The values in this table are calculated ionisation energy, band gap and electron affinity for 9 films with (100) faces, obtained with MS2 as implemented in VASP 6.6.1. Before these calculations, all structures had been relaxed with r2SCAN.

| crystal | crystal structure | film | ionisation energy (eV) | band gap (eV) | electron affinity (eV) |
|---|---|---|---|---|---|
| HfSi4C5(100) | I-4 | 10.6 Å | 5.067 | 0.177 | 4.890 |
| PbO2(100) | rutile | 12.5 Å | 7.706 | 0.285 | 7.421 |
| YSc4N5(100) | I4/m | 14.4 Å | 3.528 | 0.550 | 2.977 |
| HfSnO4(100) | Cmmm | 6.8 Å | 7.815 | 2.051 | 5.764 |
| MgSb2O6(100) | P4_2/mnm | 4.7 Å | 8.275 | 2.165 | 6.111 |
| BiPO4(100) | Cmcm | 10.5 Å | 7.473 | 3.406 | 4.067 |
| ZrO2(100) | P4_2/mnm | 9.7 Å | 7.649 | 4.248 | 3.401 |
| Al2O3(100) | C2/m | 17.4 Å | 6.940 | 4.824 | 2.116 |
| SiO2(100) | P4_12_12 | 7.6 Å | 8.090 | 6.134 | 1.956 |

Where the band gap is larger, the electron affinity is mostly smaller. MgSb2O6(100) departs from this pattern relative to HfSi4C5(100). Its band gap is larger, 2.165 eV against 0.177 eV, while its electron affinity is larger, 6.111 eV against 4.890 eV. The largest band gap in the table belongs to SiO2(100), at 6.134 eV, and the smallest to HfSi4C5(100), at 0.177 eV.